The table lists ionisation energy and mean nearest-neighbour distance for 16 films that contain oxygen, calculated with PBEsol in VASP 6.6.1.

```
crystal         crystal structure                    film  ionisation energy (eV)  mean nearest-neighbour distance (Å)
KClO3(010)                 P2_1/m                   5.6 Å                     6.9                                1.728
MgGeO3(100)                  C2/m                  12.4 Å                     7.9                                1.812
HfTiO4(110)                Pmc2_1                   7.1 Å                     7.6                                1.863
TiO2(100)                       –  14 Å, O at the surface                     7.6                                1.870
ScInCu2O4(010)               C2/m                   6.5 Å                     4.7                                1.876
ScAlO3(11-20)                 R3c                   5.1 Å                     6.5                                1.883
Ta2O5(100)                   Pmmn                   3.8 Å                     6.8                                1.884
InCuO2(11-20)                R-3m                   8.3 Å                     4.6                                1.896
Ag2O3(010)                   Fdd2                   6.4 Å                     6.6                                1.958
SrCuO2(001)                  Cmcm                   7.8 Å                     4.0                                2.018
MgZnO2(010)                  C2/m                   7.5 Å                     4.8                                2.037
HfO2(010)                  Pca2_1                  10.0 Å                     7.1                                2.043
SrHfO3(100)                I4/mcm                   8.6 Å                     6.0                                2.102
RbO(100)                     Immm                  12.5 Å                     2.0                                2.119
Na3BiO4(010)                 P2/c                  13.4 Å                     4.7                                2.189
LaYO3(11-20)                 P3m1                   5.7 Å                     3.9                                2.198
```

Sorting by ionisation energy roughly reverses the order by mean nearest-neighbour distance, with smaller mean nearest-neighbour distances mostly among crystals of higher ionisation energy. An exception: HfO2(010) has a higher ionisation energy than ScInCu2O4(010) (7.1 eV against 4.7 eV), yet its mean nearest-neighbour distance is larger (2.043 Å against 1.876 Å).

The same deviation occurs for SrHfO3(100) and InCuO2(11-20). With 6.0 eV against 4.6 eV, SrHfO3(100) has the higher ionisation energy, yet its mean nearest-neighbour distance of 2.102 Å is larger than the 1.896 Å of InCuO2(11-20). No crystal in the table exceeds LaYO3(11-20) in mean nearest-neighbour distance (2.198 Å), and none falls below KClO3(010) (1.728 Å).